I've put the mean nearest-neighbour distance and formation energy of 10 crystals that contain phosphorus into the table below. The figures come from revPBE calculations run in SIESTA.

\begin{tabular}{lrrr}
\hline
crystal & structure & mean nearest-neighbour distance (Å) & formation energy (eV/atom) \\
\hline
TaNbP2 & Imm2 & 2.55 & -0.970 \\
LaCuPCl & R3m & 2.36 & -0.935 \\
Al6GaP7 & R3m & 2.40 & -0.619 \\
GaInP2N4O2 & P1 & 1.70 & -0.571 \\
Al3AsPN & P3m1 & 2.18 & -0.496 \\
GaIn2As2P & Imm2 & 2.55 & -0.290 \\
ZnSiP2 & Ama2 & 2.29 & -0.223 \\
ReWP2 & Pmm2 & 2.46 & -0.207 \\
TaNbP2 & P3m1 & 2.43 & -0.154 \\
CoNiPBr & P3m1 & 2.27 & 0.100 \\
\hline
\end{tabular}

Al6GaP7 and TaNbP2 (P3m1) have almost the same mean nearest-neighbour distance (2.40 Å and 2.43 Å), but their formation energy differs clearly (-0.619 eV/atom against -0.154 eV/atom). The mean nearest-neighbour distance and the formation energy seem to vary quite independently of each other in these crystals.